## Table of band gap, effective electron mass and volume per atom across crystals of four elements

Using PBEsol in Quantum ESPRESSO, we computed the band gap, effective electron mass and volume per atom of 10 crystals of four elements. The table summarizes what came out.

```
crystal     structure  band gap (eV)  electron mass (mₑ)  volume per atom (Å³)
YSc4GaN6           Cm          0.343               0.226                11.512
CaLiGaP2        I-4m2          0.436               0.272                17.962
SrZnAsF        P4/nmm          0.685               0.221                18.624
BaYSe2F        P4/mmm          1.435               0.305                26.393
NaLaSn2O6       I-42m          1.993               0.312                12.872
Li2CdGeO4        C2/m          1.997               0.360                10.245
Al2InBN4        P-42m          2.002               0.271                10.208
Sc2CuAgCl8        P-4          2.184               0.930                27.414
Sc2TaNbO8        Immm          2.263               0.915                11.765
Sc2ZrPbO6         R32          2.346               0.749                12.617
```

Sorting by effective electron mass and by band gap gives broadly similar orders, since crystals with a larger effective electron mass tend to have a larger band gap. BaYSe2F and Al2InBN4 go against this tendency. The effective electron mass of BaYSe2F (0.305 mₑ) is larger than that of Al2InBN4 (0.271 mₑ), yet its band gap (1.435 eV) is smaller than the band gap of Al2InBN4 (2.002 eV).

Sc2CuAgCl8 and Sc2ZrPbO6 form a further exception. Sc2CuAgCl8 has 0.930 mₑ for its effective electron mass and Sc2ZrPbO6 has 0.749 mₑ, so the effective electron mass of Sc2CuAgCl8 is larger. Even so, Sc2CuAgCl8 has a band gap of 2.184 eV, which is smaller than the 2.346 eV of Sc2ZrPbO6. Averaged over the 4 crystals that contain scandium, the effective electron mass is 0.705 mₑ, compared with 0.290 mₑ for the remaining crystals.